The table below lists the volume per atom and density of 17 crystals that contain strontium, which I calculated with PET-OMAD-S in UPET 0.3.1. One column differs from the others: the mean atomic mass is given by the formula, not by the calculations.

```
crystal                 mean atomic mass (u)  volume per atom (Å³)  density (g/cm³)
SrBiO3 (P2_1/c)                        68.92                 15.32             7.47
Sr2ZnN2 (I4/mmm)                       53.73                 18.52             4.82
Sr3Ca (P6_3/mmc)                       75.73                 48.96             2.57
SrC2 (P-1)                             37.21                 18.85             3.28
SrCaCd4P4 (C2/m)                       70.12                 22.41             5.20
Ba3SrCa2Mo2O12 (P-4m2)                 48.18                 14.37             5.57
K2Ba3Sr3 (R3m)                         94.13                 59.39             2.63
Sr6Ca5La3 (Pm)                         81.63                 43.26             3.13
BaSrO2 (P4/mmm)                        64.24                 19.03             5.61
SrHf5 (P2/m)                          163.34                 23.91            11.34
Sr2CuO3 (Immm)                         47.80                 14.18             5.60
SrH2 (Pnma)                            29.88                 14.25             3.48
SrCaSi (Pnma)                          51.93                 29.19             2.95
Sr2Nb2O7 (Cmc2_1)                      43.00                 13.71             5.21
BaSrCuP2 (Cmc2_1)                      70.09                 25.95             4.48
BaSrHfSnO6 (Pmmm)                      61.81                 13.85             7.41
SrZrO3 (I4/mcm)                        45.37                 13.68             5.51
```

If we sort the table by volume per atom, SrZrO3 comes at one end with 13.68 Å³ and K2Ba3Sr3 at the other with 59.39 Å³. Where the volume per atom is larger, the mean atomic mass is mostly higher as well.

Compare SrC2 and BaSrHfSnO6. The volume per atom is 18.85 Å³ for SrC2 and 13.85 Å³ for BaSrHfSnO6, the mean atomic mass 37.21 u and 61.81 u. Here the crystal with the larger volume per atom has the lower mean atomic mass, contrary to the trend. Among the 7 crystals that contain oxygen, the volume per atom averages 14.88 Å³. Among the others it averages 30.47 Å³.